To get a feel for how such data can be read, we start from a table of 11 crystals that contain barium. Their minimum direct gaps were calculated with LDA (VWN) in FLEUR MaX-R8.1. It is important to know that the atomic positions and cell shapes came from an earlier relaxation with PBE. The mean atomic mass is listed only for comparison, since it can be found from the formula without any calculation.

| crystal | structure | mean atomic mass (u) | minimum direct gap (eV) |
|---|---|---|---|
| BaO | rock salt | 76.66 | 1.966 |
| Ba3PbF8 | Pm-3m | 64.26 | 5.570 |
| BaZnPF | P4/nmm | 63.17 | 0.259 |
| Ba2HfTiO6 | Fm-3m | 59.70 | 2.330 |
| Ba2HfTiO6 | P4/mmm | 59.70 | 1.852 |
| Ba2CaCl6 | I4/mmm | 58.60 | 4.363 |
| Ba2TiSnO6 | P4/mmm | 53.72 | 1.813 |
| BaTi2PbO6 | P4/mmm | 53.63 | 1.845 |
| Ba2ZrTiO6 | P4/mmm | 50.97 | 1.912 |
| BaTiO3 | R3m | 46.64 | 2.889 |
| BaSrTi2O6 | Fm-3m | 41.67 | 1.705 |

Of all the crystals listed, Ba3PbF8 has the largest minimum direct gap (5.570 eV) and BaZnPF the smallest (0.259 eV). If we compare the mean atomic mass with the minimum direct gap, no clear pattern appears in these data. The mean minimum direct gap is 2.039 eV for the 8 crystals that contain oxygen and 3.397 eV for the crystals that remain.